### Crystals that contain lutetium: formation energy and Poisson's ratio

Here we give calculated formation energy and Poisson's ratio for 13 crystals that contain lutetium. All values come from r2SCAN runs in VASP 6.6.1.

| crystal | structure | formation energy (eV/atom) | Poisson's ratio |
|---|---|---|---|
| LuYB4C4 | P4/m | -0.5566 | 0.219 |
| GdLuO3 | P3m1 | -3.7685 | 0.362 |
| LuWO4 | Cmmm | -2.8375 | 0.322 |
| LuCuO3 | cubic perovskite | -1.9666 | 0.308 |
| Sr2LuFeO6 | Fm-3m | -2.7570 | 0.277 |
| LuNiP | half-Heusler | -1.0398 | 0.313 |
| LuNiSb | half-Heusler | -0.9641 | 0.233 |
| LuAl2 | cubic Laves | -0.5513 | 0.191 |
| LuNiBi | half-Heusler | -0.7036 | 0.241 |
| LuTlSe2 | R-3m | -1.5515 | 0.251 |
| LuS | rock salt | -2.1308 | 0.311 |
| LaLuO3 | P3m1 | -3.7410 | 0.384 |
| Lu3TlC | Pm-3m | -0.6721 | 0.164 |

Crystals with a higher Poisson's ratio tend to have a lower formation energy. Compare LuNiP and Sr2LuFeO6: LuNiP has the higher Poisson's ratio, 0.313 against 0.277, yet its formation energy of -1.0398 eV/atom is higher than the -2.7570 eV/atom found for Sr2LuFeO6.

The 5 crystals that contain oxygen have a mean Poisson's ratio of 0.331, the others 0.240. Of all entries, LaLuO3 has the highest Poisson's ratio, at 0.384, and Lu3TlC the lowest, at 0.164.